Mean nearest-neighbour distance and density of states near the Fermi level of crystals of space group P-3m1

The table below lists the mean nearest-neighbour distance and density of states near the Fermi level of 8 crystals of space group P-3m1, which I calculated with LDA in SIESTA 5.4.2. I took the mean atomic mass directly from the formula, as it did not come out of the calculations.

```
crystal,mean nearest-neighbour distance (Å),DOS within 0.2 eV of the Fermi level (states/eV per atom),mean atomic mass (u)
TaSn2Te6,2.897,0.641,132
TaSn2S6,2.528,0.228,68
TiMoN2,2.116,0.273,43
NaTi3Se6,2.574,0.452,64
TiTaTe4,2.747,0.589,123
TaSn2Se6,2.669,0.268,99
Ti3CN2,2.098,0.367,31
SiSn,2.531,0.279,73
```

Crystals with a larger mean nearest-neighbour distance mostly had a higher mean atomic mass as well. One exception was NaTi3Se6: its mean nearest-neighbour distance was larger than that of TaSn2S6 (2.574 Å against 2.528 Å), yet its mean atomic mass was lower (64 u against 68 u). Of all the crystals in the table, TaSn2Te6 came out with the largest mean nearest-neighbour distance, 2.897 Å, while Ti3CN2 came out with the smallest mean nearest-neighbour distance, 2.098 Å. With only one element replaced by the next one down its group, the mean nearest-neighbour distance went up each time (TaSn2S6 2.528 Å, TaSn2Se6 2.669 Å, TaSn2Te6 2.897 Å).